**Calculated mean nearest-neighbour distance and density of states near the Fermi level of films that contain cobalt**

The table lists 15 films that contain cobalt together with their mean nearest-neighbour distance and density of states near the Fermi level. All values were calculated with PBE in Quantum ESPRESSO.

```
crystal          crystal structure                     film  mean nearest-neighbour distance (Å)  DOS within 0.2 eV of the Fermi level (states/eV per atom)
Co5Ru(001)                    P2/m                   12.4 Å                                2.477                                                        1.1
Co3NiCu2(100)                 C2/m                    8.3 Å                                2.452                                                        1.3
Fe3Co5W2(010)                    –   10 Å, W at the surface                                2.450                                                        1.2
Fe3Co2Pd(100)                 Cmmm                    4.0 Å                                2.443                                                        0.9
FeCo(010)                     Cmmm                   12.1 Å                                2.429                                                        0.9
AlCo(10-10)                   R-3m                    3.9 Å                                2.371                                                        1.1
Co2Ir4P3(111)                    –  10 Å, Co at the surface                                2.369                                                        0.9
VCoNiSi6(100)                 I4mm                    7.2 Å                                2.344                                                        0.5
ZrHfCo4Si4(010)               C2/m                    7.5 Å                                2.339                                                        1.0
CoAs(001)                     Pnma                    8.8 Å                                2.324                                                        0.5
CoNiAs2(11-20)               P-3m1                    3.6 Å                                2.324                                                        0.5
CoNiSi4(101)                P4/mmm                    9.3 Å                                2.309                                                        0.2
Co2NiSi6(101)               I4/mmm                   11.1 Å                                2.299                                                        0.4
CoAuSi2(100)                Pmn2_1                    5.3 Å                                2.279                                                        0.5
FeCoB2(100)                 Pmn2_1                    4.5 Å                                1.939                                                        0.6
```

Look at the column for the mean nearest-neighbour distance. Its largest entry, 2.477 Å, is that of Co5Ru(001). Its smallest entry, 1.939 Å, is that of FeCoB2(100). Next we compare the density of states near the Fermi level with the mean nearest-neighbour distance. Crystals with a higher density of states near the Fermi level mostly have a larger mean nearest-neighbour distance as well. An example against the trend is FeCoB2(100) compared with CoNiSi4(101). With 0.6 states/eV per atom against 0.2 states/eV per atom, FeCoB2(100) has the higher density of states near the Fermi level. Its mean nearest-neighbour distance, however, is smaller: 1.939 Å against 2.309 Å. Likewise, AlCo(10-10) does not follow the tendency when set beside Fe3Co2Pd(100). Its density of states near the Fermi level of 1.1 states/eV per atom is higher than the 0.9 states/eV per atom of Fe3Co2Pd(100). Its mean nearest-neighbour distance of 2.371 Å is nevertheless smaller than the 2.443 Å of Fe3Co2Pd(100).